Computed maximum zone-centre phonon frequency without LO shift, band gap and bulk modulus for crystals of four elements

The maximum zone-centre phonon frequency without LO shift, band gap and bulk modulus given here for 15 crystals of four elements are results of LDA calculations run in SIESTA.

```
crystal             max. phonon at Γ, no LO shift (cm⁻¹)  band gap (eV)  bulk modulus (GPa)
Mg4SiSnO8 (F-43m)                                  796.1           3.19               165.1
InCdAsTe (R3m)                                     217.8           0.00                54.8
ZnCdSn2O4 (P4/mmm)                                 289.8           0.00               140.0
InBSbN (R3m)                                       923.4           0.00               100.6
LiAl2AgSe4 (I-4)                                   377.7           2.17                52.8
In4As2PN (Cm)                                      459.4           0.00                70.3
Ba2TaPO6 (P4/mmm)                                  647.3           0.00               156.4
Sr2ZrSnO6 (C2/m)                                   790.6           3.84               169.5
AlGaPN (P3m1)                                      673.9           0.00               111.5
GaIn2Sb2As (Imm2)                                  224.9           0.00                52.8
Mg4HfSiO8 (F-43m)                                  862.7           4.38               167.2
CuPbTeS (R3m)                                      334.0           0.00                52.9
Al2Cu2TeS3 (C2)                                    439.3           1.35                86.3
Ag2HgSiTe4 (I-42m)                                 352.8           0.00                61.4
GaInTeSe (P-6m2)                                   295.6           0.20                32.3
```

- Crystals with a higher bulk modulus tend to have a higher maximum zone-centre phonon frequency without LO shift.
- Compared with LiAl2AgSe4, ZnCdSn2O4 goes against the tendency. Its bulk modulus is higher (140.0 GPa against 52.8 GPa), but its maximum zone-centre phonon frequency without LO shift is lower (289.8 cm⁻¹ against 377.7 cm⁻¹).
- InCdAsTe and GaInTeSe also depart from the tendency. Although InCdAsTe has the higher bulk modulus of the two (54.8 GPa against 32.3 GPa), its maximum zone-centre phonon frequency without LO shift of 217.8 cm⁻¹ is lower than the 295.6 cm⁻¹ found for GaInTeSe.